The table below gives the density and lattice parameter a of 8 crystals of space group P4/mmm that contain chromium, calculated with PET-MAD-S 1.6 in UPET. The mean atomic mass is not a calculated result but follows directly from the chemical formula.

\begin{tabular}{lrrr}
\hline
crystal & mean atomic mass (u) & density (g/cm³) & a (Å) \\
\hline
Na2TiCrO6 & 24 & 3.8 & 3.76 \\
Cr2MoO9 & 29 & 3.9 & 3.67 \\
CrMoO6 & 30 & 4.0 & 3.71 \\
CrWO6 & 41 & 5.4 & 3.72 \\
CrReO6 & 42 & 5.6 & 3.68 \\
VCr & 51 & 6.9 & 2.90 \\
CrNi2Mo & 66 & 9.3 & 2.51 \\
HfCrFe2 & 86 & 10.9 & 2.81 \\
\hline
\end{tabular}

Taken as a whole, the table suggests that a smaller lattice parameter a usually accompanies a higher mean atomic mass. An exception is CrWO6 compared with Cr2MoO9: although the mean atomic mass of CrWO6 is higher (41 u against 29 u), its lattice parameter a is larger (3.72 Å against 3.67 Å). The lattice parameter a ranges from 2.51 Å for CrNi2Mo up to 3.76 Å for Na2TiCrO6.